The calculations used MACE-MPA-0 as implemented in MACE. They were carried out for 18 crystals of space group Pmmm. The table gives the resulting Poisson's ratio and density. These calculations do not show whether every crystal here can be made. Some of them exist only on paper.

```
crystal        Poisson's ratio  density (g/cm³)
FeCu2Mo                  0.399             8.95
AlFePdRh                 0.388             8.67
ReW6Mo                   0.366            17.86
TiNbAl2Co2Pt2            0.342            10.28
Ti3TaSi2Ge2              0.342             6.92
ZrNbSiGe                 0.323             6.78
Mg2Zn3CdO6               0.321             5.88
BaSrZrRuO6               0.313             6.05
AlCo2Rh                  0.312             8.33
Fe2PdPt                  0.312            12.19
ZrHfGeSnO8               0.297             6.70
Co3Cu                    0.289             8.89
ScVAl2                   0.286             3.74
BaSrHfNbO6               0.285             6.88
SiGeSn2O8                0.278             5.97
Ca3SnSe4                 0.250             4.24
Ca3GeSe4                 0.239             4.09
YSc3In2N6                0.230             5.92
```

Sorted by Poisson's ratio, the table starts with YSc3In2N6 at 0.230. It ends with FeCu2Mo at 0.399. The density and the Poisson's ratio tend to rise together. This holds for most, though not necessarily all, entries. BaSrHfNbO6 does not fit this pattern when set beside Mg2Zn3CdO6. Its density is higher, 6.88 g/cm³ against 5.88 g/cm³. Its Poisson's ratio is lower, 0.285 against 0.321. The mean Poisson's ratio is 0.366 for the 3 crystals that contain iron. For the rest it is 0.298. The density is almost equal for FeCu2Mo and Co3Cu, at 8.95 g/cm³ and 8.89 g/cm³. The Poisson's ratio is not. It is 0.399 for FeCu2Mo and 0.289 for Co3Cu.